**Table of net spin moment per atom, density of states near the Fermi level and degree of spin polarisation near the Fermi level for crystals of two elements**

We look at 13 crystals of two elements. The table gives their net spin moment per atom, density of states near the Fermi level and degree of spin polarisation near the Fermi level. The values were calculated in GPAW with r2SCAN. The atomic positions and cells had already been relaxed with PBEsol. The mean atomic mass does not come from the calculations. It is found from the formula alone.

| crystal | structure | net moment per atom (μB) | DOS within 0.2 eV of the Fermi level (states/eV per atom) | mean atomic mass (u) | degree of spin polarisation (%) |
|---|---|---|---|---|---|
| MnSi | P2_13 | 0.954 | 0.453 | 42 | 4 |
| FeCo | Cmmm | 2.313 | 0.493 | 57 | 48 |
| GaFe3 | P6_3/mmc | 1.789 | 0.498 | 59 | 32 |
| Fe2C | Pnnm | 1.242 | 0.597 | 41 | 62 |
| Co5Cu3 | R-3m | 1.141 | 0.698 | 61 | 59 |
| Co2Pt | CdI2 type | 1.342 | 0.703 | 104 | 57 |
| AlCo | R-3m | 0.539 | 0.771 | 43 | 62 |
| CoPt3 | Cu3Au type | 0.762 | 0.795 | 161 | 17 |
| TaCo2 | cubic Laves | 0.985 | 0.866 | 100 | 12 |
| VPt3 | Cu3Au type | 0.349 | 0.899 | 159 | 61 |
| MnPt7 | Cmmm | 0.645 | 1.023 | 178 | 14 |
| Ni3Pt | Cu3Au type | 0.693 | 1.201 | 93 | 75 |
| Ce2O3 | P-3m1 | 0.393 | 1.866 | 66 | 97 |

The density of states near the Fermi level and the net spin moment per atom mostly move in opposite ways. A crystal with a higher density of states near the Fermi level usually has a smaller net spin moment per atom. The trend has exceptions. One is Co2Pt. Its density of states near the Fermi level is 0.703 states/eV per atom, above the 0.453 states/eV per atom of MnSi. But its net spin moment per atom, 1.342 μB, is larger than the 0.954 μB of MnSi. Another exception is TaCo2 compared with AlCo. Its density of states near the Fermi level is higher: 0.866 states/eV per atom, while AlCo has 0.771 states/eV per atom. Still, its net spin moment per atom of 0.985 μB is larger than the 0.539 μB of AlCo. Split the table in two. The 3 crystals that contain iron have a mean net spin moment per atom of 1.781 μB. The rest have 0.780 μB.